**Calculated band gap and ionisation energy for sheets that contain platinum**

Each row gives one of 10 sheets that contain platinum, with the band gap and ionisation energy calculated with PBE+D3(BJ) in VASP 6.6.1.

| crystal | form | band gap (eV) | ionisation energy (eV) |
|---|---|---|---|
| PdPtS4 | single layer | 1.17 | 6.3 |
| Pt4SnSe10 | single layer | 0.98 | 5.4 |
| PtS2 | single layer | 1.82 | 6.3 |
| PtO2 | parallel, O over O | 1.54 | 6.9 |
| PtSeS | 4 layers | 0.00 | 4.5 |
| PtSe2 | parallel, Se over a deeper Se | 0.22 | 4.8 |
| PtTe2 | single layer | 0.65 | 4.7 |
| VPt2Se6 | 2 layers | 0.18 | 4.9 |
| PtSn2Se4S2 | single layer | 1.00 | 5.7 |
| Pt3SnS8 | single layer | 1.34 | 6.1 |

As a rule, the ionisation energy is higher where the band gap is larger, with some exceptions. Compared with VPt2Se6, PtTe2 has the larger band gap (0.65 eV against 0.18 eV) and still the lower ionisation energy (4.7 eV against 4.9 eV).